The density of states near the Fermi level, maximum zone-centre phonon frequency without LO shift and minimum optical phonon frequency shown here for 8 crystals of space group P2_1/m are calculated values. The unnamed code was used, with r2SCAN as the method. No calculation is needed for the mean atomic mass, which is given by the formula.

| crystal | DOS within 0.2 eV of the Fermi level (states/eV per atom) | mean atomic mass (u) | max. phonon at Γ, no LO shift (cm⁻¹) | min. optical phonon at Γ (cm⁻¹) |
|---|---|---|---|---|
| SiSn2C | 0.06 | 69.4 | 710 | 63.6 |
| SiSn2Pb | 0.07 | 118.2 | 327 | 25.9 |
| Si3C | 0.13 | 24.1 | 812 | -582.6 |
| Si3Sn | 0.14 | 50.7 | 475 | 27.4 |
| PdPtSi2 | 0.23 | 89.4 | 396 | 56.8 |
| TiNi | 0.49 | 53.3 | 256 | 155.0 |
| NbMo | 0.61 | 94.4 | 246 | 180.7 |
| TiW | 1.09 | 115.9 | 266 | 134.9 |

Among the listed crystals, the maximum zone-centre phonon frequency without LO shift is highest for Si3C, at 812 cm⁻¹, and lowest for NbMo, at 246 cm⁻¹. A tendency can be seen for the maximum zone-centre phonon frequency without LO shift to be lower in crystals whose minimum optical phonon frequency is higher. SiSn2C and SiSn2Pb go against this. Although the minimum optical phonon frequency of SiSn2C (63.6 cm⁻¹) is higher than that of SiSn2Pb (25.9 cm⁻¹), a higher maximum zone-centre phonon frequency without LO shift is obtained for SiSn2C: 710 cm⁻¹ against 327 cm⁻¹. The mean maximum zone-centre phonon frequency without LO shift is 544 cm⁻¹ for the 5 crystals that contain silicon and 256 cm⁻¹ for all others.

In the table of phonon frequencies, imaginary frequencies are listed as negative numbers. Where such a value appears, the structure is not stable in the form given.